**Calculated Poisson's ratios for crystals of space group Fd-3m**

The table lists the Poisson's ratios of 11 crystals of space group Fd-3m, calculated with PET-MAD-S 1.6 in UPET 0.3.1. The column for mean atomic mass is derived from the formula and does not depend on the calculations.

| crystal | Poisson's ratio | mean atomic mass (u) |
|---|---|---|
| LiAl | 0.17 | 16.96 |
| Al3S4 | 0.31 | 29.88 |
| CaMgS2 | 0.23 | 32.13 |
| LiCd | 0.33 | 59.67 |
| WS2 | 0.32 | 82.65 |
| Al3Te4 | 0.31 | 84.48 |
| SrSnSe2 | 0.25 | 91.07 |
| SnSe2 | 0.26 | 92.22 |
| Nb | 0.37 | 92.91 |
| Ga3Te4 | 0.37 | 102.80 |
| In3Te4 | 0.38 | 122.12 |

With 0.38, In3Te4 shows the highest Poisson's ratio of the crystals listed, whereas LiAl shows the lowest Poisson's ratio, 0.17. A higher mean atomic mass generally goes with a higher Poisson's ratio in this set.

Comparing SnSe2 with LiCd gives a counterexample. The mean atomic mass of SnSe2 (92.22 u) exceeds that of LiCd (59.67 u), while the Poisson's ratio of SnSe2 (0.26) is lower than that of LiCd (0.33). For the 3 crystals that contain tellurium, the Poisson's ratio averages 0.35. The other crystals average 0.28.